## Computed values of band gap and layer spacing for sheets that contain cadmium

The table below contains 6 sheets that contain cadmium, together with their band gap and layer spacing as calculated in Quantum ESPRESSO with rev-vdW-DF2.

```
crystal	form	band gap (eV)	layer spacing (Å)
CdSiTe2Se	2 layers	0.00	10.27
CdPSe3	2 layers	1.15	6.71
CdI2	2 layers	2.24	6.88
CdBr2	parallel, Br over a deeper Br	2.92	6.32
CdCl2	2 layers	3.57	5.88
CdSiCl6	2 layers	3.58	5.69
```

The band gap ranges from 0.00 eV for CdSiTe2Se to 3.58 eV for CdSiCl6. The table shows a tendency for the band gap to be smaller in crystals whose layer spacing is larger. An exception is found in CdI2 and CdPSe3: although the layer spacing of CdI2 is larger (6.88 Å against 6.71 Å), its band gap is larger than that of CdPSe3 (2.24 eV against 1.15 eV).